The table lists the effective electron mass and band gap of 12 crystals that contain hafnium, as calculated with PBE in CP2K. Before the values were calculated, the structures were relaxed with PBEsol. Unlike the other columns, the mean atomic mass follows directly from the formula.

```
crystal      structure  mean atomic mass (u)  electron mass (mₑ)  band gap (eV)
La2Hf2O7         Fd-3m                  67.9               0.741           4.59
ZrHfGe2O6         Pmm2                  51.1               0.540           1.45
HfSi4Ge3O16         P1                  31.9               0.675           4.48
HfSi2N4         P2_1/m                  41.5               0.961           2.24
MgHf2O5           Cmcm                  57.7               0.489           5.04
Hf2Si3PbN8          C2                  54.3               0.464           1.57
HfPbO3            P4mm                  86.7               0.300           2.24
ZrHf3S8           Pmm2                  73.6               0.483           0.72
Hf3Ge3N8            R3                  61.8               0.330           1.31
BaHfAl2O6          R32                  46.6               0.553           3.29
HfTiSi2O8        I-4m2                  34.2               3.269           2.58
ZrHf2SnO8        P-4m2                  57.9               0.445           2.62
```

Where the effective electron mass is larger, the mean atomic mass is mostly lower. This tendency is not followed by La2Hf2O7 and Hf2Si3PbN8. Although La2Hf2O7 has the larger effective electron mass (0.741 mₑ, compared with 0.464 mₑ for Hf2Si3PbN8), its mean atomic mass of 67.9 u is higher than the 54.3 u of Hf2Si3PbN8. The smallest effective electron mass was calculated for HfPbO3 and the largest for HfTiSi2O8, with values of 0.300 mₑ and 3.269 mₑ respectively.